Crystals of three elements: net spin moment per atom and formation energy

Calculations with PBE+U in VASP supplied the net spin moment per atom and formation energy for the 11 crystals of three elements listed here.

| crystal | net moment per atom (μB) | formation energy (eV/atom) |
|---|---|---|
| Cr7HgO12 (R-3) | 1.000 | -1.978 |
| V3Sn2O9 (Cc) | 0.071 | -2.173 |
| Sr2EuIn7 (Cmcm) | 0.000 | -0.402 |
| Gd4Co4Ge7 (I4/mmm) | 1.915 | -0.531 |
| V2Cr4O13 (Fmmm) | 0.421 | -1.981 |
| CoRhO3 (Cmcm) | 0.000 | -1.185 |
| Li6CrO5 (Fmm2) | 0.000 | -2.131 |
| Gd3Ni3Sb4 (Fdd2) | 0.000 | -0.779 |
| FeCoF5 (P2_1/c) | 0.000 | -2.502 |
| V2WO8 (Cm) | 0.000 | -2.239 |
| Mn2SO6 (P4_2/mnm) | 0.000 | -1.576 |

No consistent connection between formation energy and net spin moment per atom can be read from these values. Those 7 crystals that contain oxygen average -1.895 eV/atom in formation energy, while the remaining ones average -1.053 eV/atom.